Here 6 crystals of space group C2/m are listed with band gaps. These values were calculated in GPAW with PBE. Before these calculations, all structures were relaxed with PBEsol. No calculation enters the mean atomic mass. It is fixed by the composition. Band gaps calculated with PBE are usually smaller than measured ones.

| crystal | mean atomic mass (u) | band gap (eV) |
|---|---|---|
| Li2CO3 | 12.3 | 4.51 |
| Mg2CdO3 | 34.8 | 2.03 |
| NbNO | 41.0 | 1.75 |
| TaNO | 70.3 | 2.26 |
| TiTa2VSe8 | 91.0 | 0.00 |
| W2Mo3 | 131.1 | 0.00 |

The band gap and the mean atomic mass tend to move in opposite directions in this table. The tendency fails for TaNO and Mg2CdO3. The band gap is 2.26 eV for TaNO and 2.03 eV for Mg2CdO3. The mean atomic mass is 70.3 u for TaNO and 34.8 u for Mg2CdO3, so that of TaNO is higher.